# Mean nearest-neighbour distance, Fermi velocity, density and formation energy across crystals that contain tin, calculated values

This memo covers 8 crystals that contain tin. For each one the table gives the mean nearest-neighbour distance, Fermi velocity, density and formation energy, calculated with PBE in Quantum ESPRESSO.

| crystal | structure | mean nearest-neighbour distance (Å) | mean Fermi velocity (×10⁵ m/s) | density (g/cm³) | formation energy (eV/atom) |
|---|---|---|---|---|---|
| SnPb | R-3m | 3.47 | 12.6 | 8.982 | 0.04 |
| Cu2AgSn | F-43m | 2.77 | 11.8 | 8.952 | 0.13 |
| In2NiSn | P4/mmm | 2.85 | 7.3 | 7.987 | 0.03 |
| LiSnTeSe | R3m | 2.86 | 6.1 | 5.468 | −0.58 |
| ZnNiRuSn | P4mm | 2.66 | 5.0 | 9.711 | −0.06 |
| SnP | P-3m1 | 2.44 | 4.6 | 4.747 | −0.01 |
| GeSn2C | R3m | 2.35 | 4.5 | 5.835 | 0.65 |
| MgSnSb2 | R3m | 2.82 | 3.4 | 4.497 | −0.10 |

Of all entries, SnPb shows the highest Fermi velocity (12.6 ×10⁵ m/s), while MgSnSb2 shows the lowest Fermi velocity (3.4 ×10⁵ m/s). Density and Fermi velocity broadly move together. Most crystals with a higher density also have a higher Fermi velocity. An example against the trend: ZnNiRuSn has a higher density than Cu2AgSn, 9.711 g/cm³ compared with 8.952 g/cm³, and still a lower Fermi velocity, 5.0 ×10⁵ m/s compared with 11.8 ×10⁵ m/s. I expect the PBE volumes to be slightly larger than measured ones, which makes the densities slightly too low.